I ran PW91 calculations in PySCF for 7 sheets that contain tellurium, and the table gives the resulting band gap and electron affinity. The geometries came from an earlier relaxation with PBEsol.

| crystal | band gap (eV) | electron affinity (eV) |
|---|---|---|
| WMoTe2Se2 | 1.3 | 3.536 |
| WMoTe4 | 1.2 | 3.612 |
| Bi3SbTe6 | 0.9 | 4.359 |
| BiSbTe2S | 0.8 | 4.354 |
| SbAsTe2S | 0.6 | 4.189 |
| CrGeTe3 | 0.3 | 4.645 |
| CrSnTe3 | 0.2 | 4.700 |

There was a general tendency for a larger band gap to go with a smaller electron affinity. Bi3SbTe6 and SbAsTe2S did not fit this. The band gap of Bi3SbTe6 was larger (0.9 eV against 0.6 eV), but its electron affinity was larger, 4.359 eV against 4.189 eV. In terms of electron affinity, CrSnTe3 was at the top with 4.700 eV and WMoTe2Se2 at the bottom with 3.536 eV.